Crystals of space group P-1: density, volume per atom, band gap and formation energy

The following table presents calculated values of the density, volume per atom, band gap and formation energy for 15 crystals of space group P-1. The calculations were performed in VASP with r2SCAN.

| crystal | density (g/cm³) | volume per atom (Å³) | band gap (eV) | formation energy (eV/atom) |
|---|---|---|---|---|
| Ca3CdC4O12 | 3.18 | 12.3 | 4.79 | −2.2085 |
| Rb4SiO4 | 3.99 | 20.1 | 3.24 | −2.1782 |
| ZrTiSi4 | 4.46 | 15.6 | 0.00 | −0.5654 |
| CaGe2O5 | 4.82 | 11.4 | 3.36 | −2.3185 |
| MgGe2O5 | 5.12 | 10.1 | 3.40 | −2.1621 |
| SrGe2O5 | 5.40 | 12.0 | 3.10 | −2.2893 |
| CaMg5W2O12 | 5.50 | 10.9 | 3.08 | −2.7747 |
| In2PO5 | 5.63 | 12.6 | 2.74 | −2.1372 |
| VCrB2 | 6.02 | 8.6 | 0.00 | −0.6516 |
| Ba2Sr2Zr3HfO12 | 6.34 | 14.3 | 4.02 | −3.6614 |
| TaVO5 | 6.68 | 11.1 | 2.00 | −2.7668 |
| ZrHfGe2O8 | 6.88 | 10.9 | 3.25 | −2.7620 |
| Al2AgAu | 8.81 | 16.9 | 0.00 | −0.2186 |
| HfTiTa4Nb2C8 | 11.41 | 11.2 | 0.00 | −0.8436 |
| TiTa8NbMo2 | 14.03 | 17.6 | 0.00 | −0.0526 |

The band gap decreases monotonically along MgGe2O5 3.40 eV, CaGe2O5 3.36 eV, SrGe2O5 3.10 eV, a series in which one element descends a group of the periodic table. The formation energy and the band gap tend to move in opposite directions: crystals with a higher formation energy mostly show a smaller band gap. MgGe2O5 departs from this tendency: its formation energy is higher than that of TaVO5 (−2.1621 eV/atom against −2.7668 eV/atom), yet its band gap is larger (3.40 eV against 2.00 eV). Another case of this kind concerns Ca3CdC4O12 and CaMg5W2O12. Of the two, Ca3CdC4O12 has the higher formation energy, −2.2085 eV/atom as opposed to −2.7747 eV/atom, whereas its band gap is larger: 4.79 eV against 3.08 eV for CaMg5W2O12. The 10 crystals that contain oxygen have a mean band gap of 3.30 eV, against 0.00 eV for the remaining crystals.